Density and mean nearest-neighbour distance of crystals that contain cadmium

The following table contains calculated values of density and mean nearest-neighbour distance for 15 crystals that contain cadmium. The calculations were carried out in UPET with PET-OMAD-S. No calculation is needed for the mean atomic mass, since it follows from the formula of each crystal.

```
crystal,density (g/cm³),mean atomic mass (u),mean nearest-neighbour distance (Å)
ZnCdO2 (Pmn2_1),6.352,52.4,2.017
Cd3Si3B2C2 (P-6m2),5.468,46.7,2.128
Ca2CdN2 (I4/mmm),4.370,44.1,2.173
Zn2Cd2SeS3 (P3m1),4.861,66.3,2.406
ZnBe2Cd4HgSe8 (Cm),5.825,85.3,2.409
Zn3CdTeSe3 (R3m),5.560,84.1,2.502
MgCdTeS (Pmm2),4.350,74.1,2.573
MgZn2CdTe4 (Pm),5.238,97.2,2.676
MgCd5Te3Se3 (P3m1),5.396,100.5,2.693
Mg2ZnCd2HgTe6 (C2),5.492,108.8,2.733
ZnCd4Te5 (Cm),5.821,115.3,2.741
ZnCd3Pb2Se6 (P4/mmm),7.494,107.6,2.749
Mg2ZnCdHg2Te6 (Pmm2),5.846,116.1,2.762
Cd2HgTe3 (P3m1),6.505,134.7,2.815
CdSnAs2 (R-3m),7.085,95.2,2.816
```

When the crystals are compared in pairs, the one with the larger mean nearest-neighbour distance usually also has the higher mean atomic mass. An exception to this tendency is formed by CdSnAs2 and Mg2ZnCd2HgTe6. The mean nearest-neighbour distance of CdSnAs2 is larger (2.816 Å against 2.733 Å), yet its mean atomic mass (95.2 u) is lower than that of Mg2ZnCd2HgTe6 (108.8 u). Clearly different values of mean atomic mass are obtained for Cd2HgTe3 (134.7 u) and CdSnAs2 (95.2 u), even though their mean nearest-neighbour distance is nearly the same (2.815 Å and 2.816 Å). Of all crystals in the table, CdSnAs2 has the largest mean nearest-neighbour distance, 2.816 Å, while ZnCdO2 has the smallest mean nearest-neighbour distance, 2.017 Å.

Some of the crystals considered here exist only on paper, and calculations of this kind cannot show whether all of them can be made.